Below are 10 films that contain lanthanum, each with its density of states near the Fermi level and work function as calculated with PBE in VASP.

```
crystal	crystal structure	film	DOS within 0.2 eV of the Fermi level (states/eV per atom)	work function (eV)
LaSm2(0001)	–	9 Å, Sm at the surface	5.48	2.865
LaHg(110)	CsCl type	16.6 Å	1.33	3.022
La2CdCu2(100)	Cmmm	8.7 Å	1.04	3.158
La2CuSi(110)	P4/mmm	5.1 Å	1.03	2.862
La3Al2Ga3In(100)	–	13 Å, In at the surface	0.96	3.294
LaInPt(10-10)	P-62m	20.2 Å	0.76	2.936
LaPtGe(110)	I4_1md	7.6 Å	0.74	3.541
LaZnNiSi(100)	Cmmm	10.4 Å	0.64	3.591
LaPt2Si2(100)	P4/nmm	6.5 Å	0.63	3.955
LaYSb2(11-20)	R-3m	6.8 Å	0.54	3.680
```

Crystals with a larger work function mostly have a lower density of states near the Fermi level. LaHg(110) departs from this tendency: its work function is larger than that of La2CuSi(110) (3.022 eV against 2.862 eV), yet its density of states near the Fermi level is higher (1.33 states/eV per atom against 1.03 states/eV per atom). The work function hardly separates LaSm2(0001) (2.865 eV) from La2CuSi(110) (2.862 eV), while the density of states near the Fermi level does: 5.48 states/eV per atom against 1.03 states/eV per atom. LaYSb2(11-20) marks the lower end of the density of states near the Fermi level values with 0.54 states/eV per atom, and LaSm2(0001) the upper end with 5.48 states/eV per atom.